# Computed maximum shift of a host atom and outward shift of the neighbours for platinum vacancies

We calculate the maximum shift of a host atom and outward shift of the neighbours of 10 platinum vacancies with SevenNet-0, using SevenNet 0.13.0, and collect the values in the table below.

| crystal | crystal structure | defect | max. shift of a host atom (Å) | mean outward shift of neighbours (Å) |
|---|---|---|---|---|
| Nb3Pt | Pm-3n | Pt vacancy, cell of 31 atoms | 0.036 | -0.035 |
| NbCo4Pt | F-43m | Pt vacancy, cell of 23 atoms | 0.044 | -0.025 |
| Pt | fcc | Pt vacancy, cell of 26 atoms | 0.054 | -0.054 |
| FePt3 | P4/mmm | Pt vacancy (site 2 of 2), cell of 31 atoms | 0.064 | -0.035 |
| CuPt | R-3m | Pt vacancy, cell of 31 atoms | 0.084 | -0.067 |
| FeCo6Pt | P4/mmm | Pt vacancy, cell of 31 atoms | 0.087 | -0.058 |
| Pt2Sn3 | P6_3/mmc | Pt vacancy, cell of 29 atoms | 0.123 | -0.049 |
| YPt2Si2 | P4/nmm | Pt vacancy (5-fold site), cell of 29 atoms | 0.200 | -0.177 |
| PtRu | WC type | Pt vacancy, cell of 35 atoms | 0.201 | -0.123 |
| Pt4Ru | I4/mmm | Pt vacancy (next to 8 Pt and 4 Ru), cell of 24 atoms | 0.204 | -0.091 |

In general, the outward shift of the neighbours falls as the maximum shift of a host atom rises, although not in every case. Counter to this tendency, the outward shift of the neighbours of the Pt vacancy in Pt2Sn3 (-0.049 Å) is larger than that of the Pt vacancy in CuPt (-0.067 Å), even though the maximum shift of a host atom of the Pt vacancy in Pt2Sn3 is larger (0.123 Å vs 0.084 Å).